Table of volume per atom, net spin moment per atom and formation energy: crystals of space group Cmce

The table lists the volume per atom, net spin moment per atom and formation energy of 10 crystals of space group Cmce, calculated with PBE+U in VASP. The mean atomic mass is not a calculated result but follows from the formula.

\begin{tabular}{lrrrr}
\hline
crystal & volume per atom (Å³) & net moment per atom (μB) & mean atomic mass (u) & formation energy (eV/atom) \\
\hline
Mg2VCr2O8 & 11.2 & 0.39 & 25.5 & -2.376 \\
KMnF5 & 16.8 & 0.43 & 27.0 & -2.721 \\
Ca2CoF6 & 13.3 & 0.33 & 28.1 & -3.592 \\
Ca2V2CoO8 & 13.5 & 0.00 & 28.4 & -2.604 \\
VMn2O6 & 10.3 & 0.78 & 28.5 & -1.770 \\
Sc2Mn3O8 & 11.6 & 0.85 & 29.4 & -2.601 \\
V2MnNi2O8 & 11.6 & 0.69 & 30.9 & -2.015 \\
NiSn2F6 & 15.5 & 0.22 & 45.6 & -2.398 \\
CsRbVO3 & 22.2 & 0.00 & 52.9 & -2.212 \\
RbBaFeO3 & 19.1 & 0.00 & 54.4 & -2.204 \\
\hline
\end{tabular}

Where the volume per atom is larger, the net spin moment per atom tends to be smaller. Compare KMnF5 and Ca2CoF6: the volume per atom is 16.8 Å³ against 13.3 Å³, so larger for KMnF5, but the net spin moment per atom of KMnF5, 0.43 μB, is larger than the 0.33 μB of Ca2CoF6.